Computed density and volume per atom for a set of crystals that contain mercury

For 12 crystals that contain mercury, the table reports density and volume per atom as obtained from calculations with SevenNet-l3i5. These calculations were carried out in SevenNet. The mean atomic mass requires no calculation beyond the formula of each crystal. These calculations leave open whether each crystal can be prepared. A number of them exist only on paper.

| crystal | structure | density (g/cm³) | mean atomic mass (u) | volume per atom (Å³) |
|---|---|---|---|---|
| HgSe | P3_221 | 7.99 | 140 | 29.0 |
| Hg5Te3Se2 | R3m | 7.42 | 154 | 34.5 |
| TiMnHg2O6 | P4/mmm | 8.47 | 60 | 11.8 |
| Hg3PbTe2Se2 | Pm | 7.00 | 153 | 36.3 |
| Li6AgHg | P4/mmm | 4.18 | 44 | 17.4 |
| ZnHgO2 | I4_1/amd | 9.73 | 74 | 12.7 |
| BaSrHgAs2 | P3m1 | 6.03 | 115 | 31.7 |
| Mg3HgF8 | P2/m | 4.63 | 35 | 12.7 |
| Cu2HgSnS4 | I-42m | 5.44 | 72 | 21.9 |
| Rb3KHg2O4 | Amm2 | 4.98 | 76 | 25.4 |
| Mg2TlHgPt2Si2 | P3m1 | 9.16 | 112 | 20.4 |
| Cu2HgSnSe4 | I-4 | 6.20 | 95 | 25.5 |

Crystals with a higher mean atomic mass tend to have a larger volume per atom. One exception concerns Mg2TlHgPt2Si2 and Rb3KHg2O4. Of the two, Mg2TlHgPt2Si2 has the higher mean atomic mass, at 112 u compared with 76 u. Its volume per atom of 20.4 Å³ is nevertheless smaller than the 25.4 Å³ found for Rb3KHg2O4.